**Effective electron mass and minimum direct gap of crystals of two elements**

The effective electron mass and minimum direct gap of 15 crystals of two elements are tabulated below. I obtained them from calculations with mBJ, carried out in VASP 6.6.1. Structural relaxation was done separately, with PBE, before the calculations reported here. Unlike the calculated columns, the mean atomic mass needs nothing beyond the formula.

<table>
<tr><th>crystal</th><th>structure</th><th>mean atomic mass (u)</th><th>electron mass (mₑ)</th><th>minimum direct gap (eV)</th></tr>
<tr><td>CO2</td><td>P6_222</td><td>14.7</td><td>0.931</td><td>7.6</td></tr>
<tr><td>Al2O3</td><td>C2/m</td><td>20.4</td><td>0.423</td><td>6.6</td></tr>
<tr><td>Si3C</td><td>P3</td><td>24.1</td><td>0.469</td><td>1.6</td></tr>
<tr><td>TiO2</td><td>P6_222</td><td>26.6</td><td>1.415</td><td>4.3</td></tr>
<tr><td>NiF2</td><td>rutile</td><td>32.2</td><td>2.857</td><td>6.4</td></tr>
<tr><td>ZrO2</td><td>P4_2/nmc</td><td>41.1</td><td>1.021</td><td>5.0</td></tr>
<tr><td>ZrO2</td><td>fluorite</td><td>41.1</td><td>1.064</td><td>4.9</td></tr>
<tr><td>GaN</td><td>zinc blende</td><td>41.9</td><td>0.217</td><td>2.7</td></tr>
<tr><td>SbF3</td><td>Fm-3m</td><td>44.7</td><td>0.661</td><td>4.5</td></tr>
<tr><td>SnO2</td><td>rutile</td><td>50.2</td><td>0.272</td><td>2.5</td></tr>
<tr><td>GaP</td><td>zinc blende</td><td>50.3</td><td>0.345</td><td>2.7</td></tr>
<tr><td>BiF3</td><td>Fm-3m</td><td>66.5</td><td>0.693</td><td>5.3</td></tr>
<tr><td>GeSe</td><td>R3m</td><td>75.8</td><td>0.310</td><td>0.7</td></tr>
<tr><td>Lu2O3</td><td>C2/m</td><td>79.6</td><td>1.264</td><td>6.6</td></tr>
<tr><td>GaSb</td><td>zinc blende</td><td>95.7</td><td>0.031</td><td>0.5</td></tr>
</table>

The data show a positive link between effective electron mass and minimum direct gap, although some crystals may not follow it. An example against the trend: TiO2 has a larger effective electron mass than Al2O3, 1.415 mₑ compared with 0.423 mₑ, and still a smaller minimum direct gap, 4.3 eV compared with 6.6 eV. CO2 has the largest minimum direct gap in the table, at 7.6 eV, and GaSb the smallest minimum direct gap, at 0.5 eV. I split the table into the 3 crystals that contain gallium and the remainder. The mean minimum direct gap is 2.0 eV in the first group and 4.7 eV in the second.